### The mean nearest-neighbour distance, band gap and density of crystals that contain nitrogen from calculation

Using Quantum ESPRESSO and PBEsol+D3(BJ), we determined the mean nearest-neighbour distance, band gap and density of 11 crystals that contain nitrogen. The table summarizes these results. Unlike the other columns, the mean atomic mass was derived from the formula rather than calculated. Calculations of this kind did not establish whether all of these crystals can be made, and some exist only on paper.

```
crystal            mean nearest-neighbour distance (Å)  band gap (eV)  mean atomic mass (u)  density (g/cm³)
N2O (Pnma)                                       1.153           5.84                  14.7             1.55
BN (zinc blende)                                 1.556           4.30                  12.4             3.55
AlBN2 (P3m1)                                     1.635           4.00                  16.5             3.37
AlBN2 (P-6m2)                                    1.652           2.17                  16.5             2.35
AlPN2 (P-6m2)                                    1.806           0.00                  21.5             3.02
Al4CN2O (I-42m)                                  1.899           1.84                  20.5             3.20
Al2BP2N (P3m1)                                   1.937           0.00                  23.5             2.84
Al4SeCN2 (I-42m)                                 1.985           0.31                  28.4             3.66
GaN (rock salt)                                  2.097           0.68                  41.9             7.54
InN (zinc blende)                                2.139           0.00                  64.4             7.10
Al2InP2N (P3m1)                                  2.227           0.00                  40.8             3.77
```

Crystals with a larger mean nearest-neighbour distance mostly showed a smaller band gap. One deviation concerned GaN and AlPN2. Although GaN had the larger mean nearest-neighbour distance, with 2.097 Å against 1.806 Å, its band gap (0.68 eV) was larger than that of AlPN2 (0.00 eV). Averaged over the 3 crystals that contain phosphorus, the band gap was 0.00 eV. The remaining crystals averaged 2.39 eV.